## Calculated values of volume per atom, density, Fermi velocity and density of states near the Fermi level for elemental crystals

The table lists the volume per atom, density, Fermi velocity and density of states near the Fermi level of 9 elemental crystals, calculated with BLYP in SIESTA.

```
crystal	volume per atom (Å³)	density (g/cm³)	mean Fermi velocity (×10⁵ m/s)	DOS within 0.2 eV of the Fermi level (states/eV per atom)
Li (hcp)	19.6	0.589	7.61	0.5
Sr (bcc)	52.7	2.760	3.43	0.8
Ba (bcc)	58.5	3.901	4.44	0.9
La (hcp)	40.4	5.713	3.17	2.1
Zn (hcp)	15.0	7.216	14.29	0.2
Fe (bcc)	11.9	7.793	3.75	1.0
Rh (hcp)	15.0	11.420	3.57	1.9
Ru (hcp)	14.5	11.584	6.34	0.9
Ta (bcc)	18.8	16.000	5.72	1.4
```

The density tended to be lower where the volume per atom was larger, with some exceptions. For Ta and Fe, the relation was reversed: Ta had the larger volume per atom (18.8 Å³, compared with 11.9 Å³), yet its density (16.000 g/cm³) was higher than that of Fe (7.793 g/cm³). The mean atomic mass of Ta is 180.95 u, against 55.84 u for Fe. This heavier average mass makes Ta the denser crystal even though its volume per atom is larger. The largest volume per atom in the set belonged to Ba, at 58.5 Å³, while Fe had the smallest volume per atom, at 11.9 Å³.